Calculated maximum zone-centre phonon frequency without LO shift, c-axis lattice thermal conductivity at 300 K and transverse speed of sound for crystals of space group P-4m2

Calculations with PET-MAD-S 1.6 in UPET 0.3.1 were carried out for 7 crystals of space group P-4m2, and the resulting maximum zone-centre phonon frequency without LO shift, c-axis lattice thermal conductivity at 300 K and transverse speed of sound are tabulated below.

```
crystal     max. phonon at Γ, no LO shift (cm⁻¹)  c-axis lattice thermal conductivity at 300 K (W/(m K))  transverse speed of sound (km/s)
Cd2SeS                                       250                                                    9.44                               1.7
Al2GaInSb4                                   322                                                   11.79                               2.2
YGaN2                                        614                                                   20.51                               2.8
GaAlP2                                       429                                                   39.15                               3.9
Al4AsP3                                      469                                                   41.10                               4.1
TiSnC2                                       618                                                   42.78                               3.3
GaBP2                                        687                                                   68.18                               4.7
```

Crystals with a higher c-axis lattice thermal conductivity at 300 K tend to have a higher transverse speed of sound as well. This does not hold for TiSnC2 and GaAlP2. The c-axis lattice thermal conductivity at 300 K of TiSnC2 is higher, 42.78 W/(m K) against 39.15 W/(m K), while its transverse speed of sound is lower, 3.3 km/s against 3.9 km/s. The highest transverse speed of sound in the table is found for GaBP2 (4.7 km/s), the lowest for Cd2SeS (1.7 km/s).